Calculated mean nearest-neighbour distance and shear modulus for crystals of space group C2/m that contain nitrogen

Each row is one of 10 crystals of space group C2/m that contain nitrogen. The columns give the mean nearest-neighbour distance and shear modulus. These are calculated values, obtained with SevenNet-0 in SevenNet.

\begin{tabular}{lrr}
\hline
crystal & mean nearest-neighbour distance (Å) & shear modulus (GPa) \\
\hline
Sc6GaN7 & 2.213 & 108.4 \\
Zr3Hf2Ti2N7 & 2.205 & 109.5 \\
Ti4CN3 & 2.124 & 153.8 \\
Sc5In2N7 & 2.255 & 92.9 \\
Zr3TiNb2N6 & 2.196 & 94.5 \\
Sc5AlN6 & 2.173 & 110.1 \\
HfTa2V4N7 & 2.076 & 68.2 \\
Zr2HfTi3N6 & 2.142 & 114.4 \\
Ti2NbN3 & 2.134 & 98.0 \\
Zr2Hf2NbN5 & 2.221 & 95.2 \\
\hline
\end{tabular}

The shear modulus is highest for Ti4CN3 and lowest for HfTa2V4N7. The values are 153.8 GPa and 68.2 GPa. In this table, the mean nearest-neighbour distance says little about the shear modulus. Mean shear modulus: 114.0 GPa for the 5 crystals that contain titanium, 95.0 GPa for the others.

The calculations cannot tell whether each crystal can be made. Some of them are known only from calculations.